Calculated distance to the site's neighbours and change in volume per atom: point defects in crystals that contain indium

For each of 10 point defects in crystals that contain indium, the table gives distance to the site's neighbours and change in volume per atom. These are PBE+D3(BJ) results obtained with VASP.

```
crystal      crystal structure                                           defect  mean distance to neighbours (Å)  change in volume (%)
Ga3InSe4                  P3m1   25% Sb, −1% biaxial strain in the (0001) plane                             2.90                 3.568
LiInO2                  P4/nmm  25% Mn, +1.5% biaxial strain in the (001) plane                             1.97                 3.112
InSbTe2Se                  R3m                        I-doped, cell of 35 atoms                             3.27                 0.335
Ga3InTe4                  P3m1                                         16.7% Si                             2.58                -0.277
Ga4In2Se3S3                 Cm                                           25% Si                             2.36                -0.290
AlIn2SbAs2                P3m1                                         12.5% Cd                             2.65                -0.896
GaIn3S4                   P3m1                                           25% Cl                             2.79                -1.317
In2BiSb                   P4mm                       Ge-doped, cell of 32 atoms                             2.94                -1.749
Ga3InSe3S                 P3m1                        P-doped, cell of 32 atoms                             2.33                -1.966
In3SbSe4S2                  Cm                                           25% As                             2.69                -2.110
```

The largest change in volume per atom belongs to Ga3InSe4 with 25% Sb, at 3.568 %. The smallest belongs to In3SbSe4S2 with 25% As, at -2.110 %. Sorting by change in volume per atom gives no clear pattern in distance to the site's neighbours.